Minimum direct gap and density across crystals that contain sulfur

We calculate the minimum direct gap and density of 13 crystals that contain sulfur with GFN1-xTB, running tblite 0.8.0, and collect the results in this table. The mean atomic mass does not come from the calculations. It follows directly from the formula.

```
crystal         mean atomic mass (u)  minimum direct gap (eV)  density (g/cm³)
ZrTi3S8 (C222)                    41                     0.43            3.311
WMoS4 (Pm)                        68                     1.76            6.575
W3MoS8 (P-6m2)                    75                     1.08            7.298
W3MoS8 (R3m)                      75                     1.97            7.346
W3MoS8 (Pmm2)                     75                     1.60            7.290
WMoSe2S2 (R3m)                    84                     1.29            7.641
W4SeS7 (Cm)                       87                     1.91            8.326
W4SeS7 (Pm)                       87                     1.90            8.326
W3SeS5 (Cm)                       88                     1.84            8.480
W2SeS3 (Pm)                       90                     1.97            8.638
W4TeS7 (Cm)                       91                     1.88            8.630
W4Se7S (Cm)                      110                     1.57            9.827
Pt8SeS7 (P1)                     117                     0.43           10.738
```

W3MoS8 (P-6m2) and W3MoS8 (R3m) have nearly the same density (7.298 g/cm³ and 7.346 g/cm³) but clearly different minimum direct gaps (1.08 eV and 1.97 eV). The minimum direct gap varies without any clear dependence on the density.